# Computed volume per atom and formation energy for crystals that contain gallium

The following table holds calculated volume per atom and formation energy for 11 crystals that contain gallium. MACE was used with MACE-MPA-0 for all of them.

```
crystal            volume per atom (Å³)  formation energy (eV/atom)
Cr6GaPb (Pm-3)                     13.5                      0.3080
Sr2GaSbO6 (Fm-3m)                  12.7                     -2.3699
GaTlSe2 (I4/mcm)                   28.0                     -0.5832
SmGa3Pd (I-4m2)                    18.9                     -0.6860
GaIn5As3N3 (P3m1)                  17.5                      0.2790
YGa5Co (P4/mmm)                    17.5                     -0.4785
Ga4C (P-43m)                       16.6                      0.4296
MgAlGaO4 (Imma)                    10.2                     -2.6994
GaTlSe2 (I222)                     27.6                     -0.3540
Ga3InN4 (P-6m2)                    12.5                     -0.1010
GaNi2 (P6_3/mmc)                   11.9                     -0.3215
```

Sort the crystals by formation energy. The volume per atom then follows no clear trend. The highest formation energy in the table belongs to Ga4C, at 0.4296 eV/atom. The lowest belongs to MgAlGaO4, at -2.6994 eV/atom.